Mean nearest-neighbour distance and formation energy across a set of crystals of three elements

We calculated the mean nearest-neighbour distance and formation energy of 11 crystals of three elements with PBEsol, running the calculations in the unnamed code. The table gathers the results.

<table>
<tr><th>crystal</th><th>structure</th><th>mean nearest-neighbour distance (Å)</th><th>formation energy (eV/atom)</th></tr>
<tr><td>SiGe2Sn</td><td>Pmn2_1</td><td>2.4489</td><td>0.0481</td></tr>
<tr><td>HfWC2</td><td>P-3m1</td><td>2.2407</td><td>−0.1394</td></tr>
<tr><td>InCuTe2</td><td>R3m</td><td>2.6178</td><td>−0.1768</td></tr>
<tr><td>AuPdSn8</td><td>C222</td><td>2.7937</td><td>−0.2152</td></tr>
<tr><td>TiNi4Ge3</td><td>Im-3m</td><td>2.5261</td><td>−0.3106</td></tr>
<tr><td>BaCr2As2</td><td>I4/mmm</td><td>2.6054</td><td>−0.4499</td></tr>
<tr><td>Ga2CO</td><td>R3m</td><td>1.9645</td><td>−0.4727</td></tr>
<tr><td>Al2CoNi</td><td>P4/mmm</td><td>2.4648</td><td>−0.6349</td></tr>
<tr><td>RuBiO3</td><td>cubic perovskite</td><td>2.1257</td><td>−0.7644</td></tr>
<tr><td>Ta2CN</td><td>Cm</td><td>2.2195</td><td>−0.8281</td></tr>
<tr><td>Sc2TeS2</td><td>Immm</td><td>2.6061</td><td>−1.7171</td></tr>
</table>

If you look for a link between formation energy and mean nearest-neighbour distance here, you will not find a clear one. Of all the crystals listed, AuPdSn8 has the largest mean nearest-neighbour distance and Ga2CO the smallest mean nearest-neighbour distance, with 2.7937 Å and 1.9645 Å.